## Lattice parameter a and minimum direct gap in crystals of space group P6_3/mmc that contain selenium, computed values

The table lists lattice parameter a and minimum direct gap for 6 crystals of space group P6_3/mmc that contain selenium, all calculated at the LDA level with GPAW 26.7.0.

```
crystal   a (Å)  minimum direct gap (eV)
ScInSe3  4.2611                     0.15
InSe     3.9600                     0.30
AlCuSe2  3.6943                     1.08
NaNbSe2  3.4835                     1.27
WSe2     3.2473                     1.62
MoSe2    3.2459                     1.51
```

In general, the minimum direct gap falls as the lattice parameter a rises, with a few departures. Compare WSe2 with MoSe2. The lattice parameter a of WSe2 is 3.2473 Å, that of MoSe2 3.2459 Å, and yet the minimum direct gap of WSe2 (1.62 eV) is larger than that of MoSe2 (1.51 eV). Between MoSe2 (3.2459 Å) and ScInSe3 (4.2611 Å) lies the whole spread of lattice parameter a in this table.